The table summarizes the band gaps computed for 9 crystals of space group Pmm2, using the HSE06 method as implemented in VASP 6.6.1. The crystal structures were not relaxed in these calculations but taken from a prior relaxation with PBEsol. The values of the mean atomic mass are derived from the composition alone and are not results of the calculations.

| crystal | mean atomic mass (u) | band gap (eV) |
|---|---|---|
| ZnHgSeS | 94.25 | 1.15 |
| SrHfTiPbO6 | 61.72 | 3.72 |
| Sr2HfTiO6 | 49.76 | 3.93 |
| AlInSbP | 73.63 | 0.93 |
| InCuTeO | 80.49 | 0.00 |
| ZrTi2Pb3O9 | 63.50 | 3.38 |
| GaInAsP | 72.61 | 1.16 |
| In2BiSb | 140.09 | 0.00 |
| TaNb3As2P2 | 83.93 | 0.00 |

A higher mean atomic mass is generally accompanied by a smaller band gap, although the trend is not strict. This tendency is not followed by ZnHgSeS and InCuTeO. Although the mean atomic mass of ZnHgSeS is higher (94.25 u against 80.49 u), its band gap of 1.15 eV is larger than the 0.00 eV of InCuTeO.